## Calculated density of states near the Fermi level, mean nearest-neighbour distance and work function of films that contain palladium

This table collects calculated density of states near the Fermi level, mean nearest-neighbour distance and work function for 9 films that contain palladium. All values come from WC calculations carried out in SIESTA 5.4.2.

```
crystal	crystal structure	film	DOS within 0.2 eV of the Fermi level (states/eV per atom)	mean nearest-neighbour distance (Å)	work function (eV)
PdS2(100)	Pbca	8.3 Å	0.330	2.16	5.3
PdPtSiGe(100)	Pmn2_1	5.4 Å	0.494	2.43	4.6
PdSi(001)	Pnma	15.4 Å	0.381	2.44	4.6
TiPdSi2(010)	P2_1/m	3.5 Å	0.812	2.47	4.5
FePdRh2(110)	–	8 Å, Fe at the surface	1.332	2.58	4.5
LiPd2Sb(110)	Heusler	6.8 Å	0.351	2.63	4.1
VPd3(100)	I4/mmm	5.7 Å	1.114	2.65	4.5
AgPdRh2(110)	–	8 Å, Ag at the surface	1.684	2.65	4.9
PdRh(110)	–	8 Å, Pd at the surface	1.749	2.65	5.1
```

In this table the highest density of states near the Fermi level belongs to PdRh(110) (1.749 states/eV per atom) and the lowest to PdS2(100) (0.330 states/eV per atom). As a rule, though not without exceptions, the crystals whose mean nearest-neighbour distance is larger also have the higher density of states near the Fermi level. Compared with PdPtSiGe(100), LiPd2Sb(110) has the larger mean nearest-neighbour distance (2.63 Å against 2.43 Å) and yet the lower density of states near the Fermi level (0.351 states/eV per atom against 0.494 states/eV per atom).